Calculated mean nearest-neighbour distance and formation energy of crystals that contain titanium

The values below are mean nearest-neighbour distance and formation energy of 18 crystals that contain titanium, computed with RPBE as implemented in SIESTA.

```
crystal            mean nearest-neighbour distance (Å)  formation energy (eV/atom)
ZrTi7N4 (Amm2)                                  2.0969                       -1.31
Ti2Nb2VN5 (I4mm)                                2.1223                       -1.34
LaTi2BiO6 (R32)                                 2.1245                       -2.53
HfTiSi4 (F222)                                  2.6080                       -0.48
Hf2TiSnO8 (Cm)                                  2.0333                       -2.74
TiNbMo2 (Imm2)                                  2.7375                       -0.12
TiWN (P3m1)                                     2.1098                       -0.79
TiCrN (P3m1)                                    2.0112                       -0.87
TiP (P6_3/mmc)                                  2.4865                       -1.19
TiWO4 (Pnc2)                                    1.9665                       -2.26
TiTaNbAl9 (Fmm2)                                2.7222                       -0.38
HfTiNi2O6 (R3)                                  1.9873                       -2.11
HfTiO4 (C2/m)                                   1.9946                       -3.16
TiSiO4 (F-43m)                                  1.6743                       -2.73
HfTi2SnO8 (Imm2)                                1.9939                       -2.61
Cs2BaTiS4 (P-3m1)                               3.0095                       -1.34
TiNiSi (P-62m)                                  2.4528                       -0.79
Ti2SiGe (C2/m)                                  2.6394                       -0.46
```

The mean nearest-neighbour distance generally follows the formation energy: a higher formation energy mostly comes with a larger mean nearest-neighbour distance. TiWN has a higher formation energy than Cs2BaTiS4 (-0.79 eV/atom against -1.34 eV/atom), yet its mean nearest-neighbour distance is smaller: 2.1098 Å against 3.0095 Å. Another counterexample is found in TiCrN and LaTi2BiO6. With -0.87 eV/atom, TiCrN has a higher formation energy than LaTi2BiO6 with -2.53 eV/atom, while its mean nearest-neighbour distance (2.0112 Å) is smaller than that of LaTi2BiO6 (2.1245 Å). Of all entries, Cs2BaTiS4 has the largest mean nearest-neighbour distance, 3.0095 Å, and TiSiO4 the smallest, 1.6743 Å.